Bulk modulus, mean nearest-neighbour distance and Debye temperature for a set of crystals that contain sulfur

Calculations with PET-OMAD-S in UPET supply the bulk modulus, mean nearest-neighbour distance and Debye temperature of 15 crystals that contain sulfur, and these values make up the table below. The mean atomic mass requires no calculation of the kind described above, since it is fixed by the formula.

```
crystal	bulk modulus (GPa)	mean nearest-neighbour distance (Å)	elastic Debye temperature (K)	mean atomic mass (u)
Li3NbTe3S (R3m)	9	2.4548	119.5	66.07
Li2VCuS4 (P-42m)	18	2.2460	208.6	32.08
GeSeS (Pc)	18	2.2809	198.3	61.22
LiIn2BiSeS (Imm2)	33	2.5742	158.7	92.77
GaAuSnS4 (I-4)	36	2.3376	214.1	73.38
ZnCd3TeSe2S (Amm2)	50	2.5530	194.9	90.03
Pb3SeS2 (Cmcm)	52	2.9369	193.5	127.45
Mg2CdHg3S6 (Cm)	58	2.4841	197.6	79.60
CdHg3S4 (Cm)	59	2.5339	162.9	105.30
ScBiS2 (C2/c)	63	2.5857	221.2	79.51
Al3GaAg4S8 (C2)	71	2.3255	261.9	52.41
Sc2GeS4 (Cccm)	71	2.5473	425.1	41.54
Lu2ZnS4 (spinel)	74	2.4284	248.2	77.65
PdSeS (P2_13)	95	2.3283	217.2	72.48
TiVW2S8 (Cmm2)	117	2.3238	362.0	60.25
```

Of the crystals in the table, Sc2GeS4 has the highest Debye temperature, at 425.1 K, and Li3NbTe3S the lowest, at 119.5 K. A general tendency may be observed here: the higher the bulk modulus, the higher, as a rule, the Debye temperature. One exception is CdHg3S4. Its bulk modulus of 59 GPa exceeds the 18 GPa of Li2VCuS4, while its Debye temperature, at 162.9 K, is lower than that of Li2VCuS4, at 208.6 K. The tendency also fails for Pb3SeS2 compared with GeSeS. The bulk modulus of Pb3SeS2 is higher, 52 GPa as opposed to 18 GPa, yet Pb3SeS2 has the lower Debye temperature, 193.5 K as against 198.3 K. Averaged over the 3 crystals that contain lithium, the Debye temperature is 162.3 K. For the remaining crystals the mean is 241.4 K.